## Calculated band gap and electron affinity of films that contain sulfur

This table contains band gap and electron affinity of 9 films that contain sulfur. The values come from PBE calculations run in GPAW. Structures used here come from an earlier relaxation with PBEsol.

| crystal | crystal structure | film | band gap (eV) | electron affinity (eV) |
|---|---|---|---|---|
| Zn5SeS4(010) | Cm | 3.8 Å | 3.035 | 2.963 |
| MgZnS2(11-20) | R3m | 3.9 Å | 3.180 | 3.208 |
| PbS(110) | rock salt | 12.5 Å | 1.013 | 3.331 |
| BeCdSeS(11-20) | R3m | 5.8 Å | 2.301 | 3.696 |
| Sn2TeS(010) | Cm | 8.5 Å | 0.695 | 3.802 |
| NaBiS2(010) | Fdd2 | 5.8 Å | 1.024 | 3.877 |
| InS(001) | Pnnm | 7.9 Å | 1.309 | 4.223 |
| MgHg2Te2S(100) | Imm2 | 8.9 Å | 0.701 | 4.566 |
| In2S3(0001) | R-3c | 11.7 Å | 0.875 | 5.837 |

The band gap ranges from 0.695 eV for Sn2TeS(010) to 3.180 eV for MgZnS2(11-20). A larger band gap mostly goes with a smaller electron affinity in this table. Compared with PbS(110), InS(001) has a larger band gap (1.309 eV against 1.013 eV) but a larger electron affinity (4.223 eV against 3.331 eV), contrary to the tendency.